# Films that contain niobium compared by mean nearest-neighbour distance and surface energy

Below are the mean nearest-neighbour distance and surface energy of 15 films that contain niobium. They come from CHGNet 0.3.0 calculations in the chgnet package.

```
crystal        crystal structure    film  mean nearest-neighbour distance (Å)  surface energy (J/m²)
TaNbO5(100)               Pmn2_1   7.7 Å                                1.876                  0.486
Nb2O5(010)                  Pmmn  12.9 Å                                1.889                  0.440
NbAlO4(010)                 Cmmm   9.7 Å                                1.917                  0.400
TiNbO4(100)                 Cmmm   6.6 Å                                1.920                  0.427
NbO2(100)                   C2/m  18.5 Å                                1.950                  0.913
HfNbO4(001)               I4_1/a   5.2 Å                                1.963                  0.574
NbO(110)                   Pm-3m   3.9 Å                                1.975                  1.674
NbCrN(100)                P4/nmm   4.5 Å                                2.029                  1.730
NbWCN(010)                    Cm   4.4 Å                                2.076                  1.843
NbN(10-10)             NiAs type  10.2 Å                                2.175                  0.749
LiNbS2(11-20)           P6_3/mmc   5.0 Å                                2.427                  0.810
NbReSi(10-10)              P-62m  17.7 Å                                2.538                  1.305
NbAlRu2(110)              P4/mmm   4.3 Å                                2.544                  1.292
Nb2AsP(010)                 Imm2   6.8 Å                                2.545                  1.410
NbW2Mo(010)                 Cmm2   4.5 Å                                2.684                  2.058
```

The highest surface energy in the table belongs to NbW2Mo(010) (2.058 J/m²). The lowest surface energy belongs to NbAlO4(010) (0.400 J/m²). In most cases, a larger mean nearest-neighbour distance goes with a higher surface energy. Compare LiNbS2(11-20) with NbO(110). The mean nearest-neighbour distance of LiNbS2(11-20) is larger, at 2.427 Å against 1.975 Å. But its surface energy is lower, at 0.810 J/m² against 1.674 J/m². The mean surface energy is 0.702 J/m² among the 7 crystals that contain oxygen and 1.400 J/m² among the remaining ones. With similar mean nearest-neighbour distances of 1.963 Å and 1.975 Å, HfNbO4(001) and NbO(110) still differ in surface energy, at 0.574 J/m² and 1.674 J/m².